### Calculated density, band gap and volume per atom of crystals that contain gallium

The table below lists the density, band gap and volume per atom of 11 crystals that contain gallium, calculated with r2SCAN in VASP.

```
crystal	structure	density (g/cm³)	band gap (eV)	volume per atom (Å³)
GaN	NiAs type	7.2	1.851	9.63
Al4GaAs3P2	Imm2	3.5	1.750	21.84
Ga3As2P	P3m1	4.9	1.277	21.90
GaIn3Hg2Se8	C2	6.0	1.106	28.79
GaAs	R-3m	5.2	0.451	23.12
AlGa2InP3N	Cm	4.3	0.268	18.83
Ga4BiSb3	Pmm2	6.0	0.000	29.64
ScGa2InSe6	Imm2	5.1	0.000	25.22
Ga5Sb2P3	R3m	4.8	0.000	23.52
Ga4Te3S3	Immm	5.6	0.000	22.30
AlGaIn2AsN3	P3m1	5.8	0.000	15.81
```

For the crystals listed, the density and the volume per atom appear to be unrelated in any clear way. Density equals the mean atomic mass divided by the volume per atom. With the mass in u and the volume in Å³, multiplying by 1.6605 gives the density in g/cm³. Averaged over the 4 crystals that contain phosphorus, the density is 4.4 g/cm³, compared with 5.8 g/cm³ for the rest. Of all entries, Al4GaAs3P2 has the lowest density at 3.5 g/cm³, and GaN the highest at 7.2 g/cm³.